Tantalum vacancies compared by defect formation energy, outward shift of the neighbours and maximum shift of a host atom

For 12 tantalum vacancies we tabulate the defect formation energy, outward shift of the neighbours and maximum shift of a host atom. These are computed results, obtained with LDA using VASP.

| crystal | crystal structure | defect | defect formation energy (eV) | mean outward shift of neighbours (Å) | max. shift of a host atom (Å) |
|---|---|---|---|---|---|
| Ta5Si3 | I4/mcm | Ta vacancy (4-fold site), cell of 31 atoms | 1.65 | -0.208 | 0.21 |
| TaNbN2 | P-6m2 | Ta vacancy, cell of 35 atoms | 3.86 | 0.111 | 0.15 |
| Ta2NbAl9 | C2/m | Ta vacancy, cell of 23 atoms | 2.06 | -0.022 | 0.13 |
| TiTaAl6 | Cmmm | Ta vacancy, cell of 31 atoms | 2.22 | -0.012 | 0.13 |
| HfTaCN | R3m | Ta vacancy, cell of 27 atoms | 3.28 | 0.078 | 0.12 |
| ZrTaC2 | R-3m | Ta vacancy, cell of 27 atoms | 7.06 | 0.107 | 0.12 |
| TaNb2N3 | P-6m2 | Ta vacancy, cell of 23 atoms | 4.22 | 0.086 | 0.11 |
| Ta2NbN3 | P-6 | Ta vacancy (6-fold site), cell of 35 atoms | 4.64 | 0.070 | 0.10 |
| TaNbC | P2/m | Ta vacancy, cell of 23 atoms | 5.33 | 0.072 | 0.09 |
| TaSiC2 | P3m1 | Ta vacancy (site 2 of 3), cell of 35 atoms | 4.27 | 0.020 | 0.09 |
| TiTaAl4 | Amm2 | Ta vacancy, cell of 35 atoms | 1.11 | -0.033 | 0.07 |
| Ta3Sn | Pm-3n | Ta vacancy, cell of 31 atoms | 2.04 | 0.011 | 0.07 |

For the outward shift of the neighbours, the extremes are the Ta vacancy in TaNbN2 (0.111 Å) and the Ta vacancy in Ta5Si3 (-0.208 Å), the former being the largest and the latter the smallest. There is a tendency, rather than a strict rule, for a larger outward shift of the neighbours to accompany a higher defect formation energy. One case running against this is the Ta vacancy in TaNbN2, whose outward shift of the neighbours (0.111 Å) exceeds that of the Ta vacancy in TaNbC (0.072 Å) while its defect formation energy (3.86 eV) is lower than that of the Ta vacancy in TaNbC (5.33 eV). A further exception is the Ta vacancy in HfTaCN, which has a larger outward shift of the neighbours than the Ta vacancy in TaSiC2 (0.078 Å compared with 0.020 Å) but a lower defect formation energy (3.28 eV compared with 4.27 eV). The energies below are for neutral defects, where atoms are exchanged with the pure elements.